**Densities of states near the Fermi level for a set of crystals that contain tantalum**

This table holds calculated values for 12 crystals that contain tantalum. It gives their densities of states near the Fermi level. PW91 in FLEUR MaX-R8.1 was used. The structures come from an earlier relaxation with PBE. Mean atomic mass is fixed by the formula. It is not an output of the calculations.

```
crystal,DOS within 0.2 eV of the Fermi level (states/eV per atom),mean atomic mass (u)
TaNbIrRu5 (Pmm2),1.1,121
Ta2Co (I4/mcm),0.9,140
TaWMoN3 (R3),0.5,84
Li2ScTaRh4 (R-3m),0.5,81
TaVMoSi6 (P2),0.4,55
Ti2Ta3C5 (C2/m),0.3,70
ZrTa2WC4 (Cmmm),0.3,86
Sc2TaBiN4 (P-6m2),0.3,67
Hf2Ta3C5 (C2/m),0.3,96
Ta2W2CN3 (P3m1),0.2,98
TaNbN2 (Pmm2),0.1,75
TaN (WC type),0.0,97
```

The density of states near the Fermi level is highest for TaNbIrRu5 (1.1 states/eV per atom) and lowest for TaN (0.0 states/eV per atom). In this table, the mean atomic mass does not follow the density of states near the Fermi level in any clear way. Split the table into the 5 crystals that contain nitrogen and the rest. The mean density of states near the Fermi level is 0.2 states/eV per atom for the first group and 0.5 states/eV per atom for the second. These calculations do not show whether all of these crystals can be made. Some exist only on paper.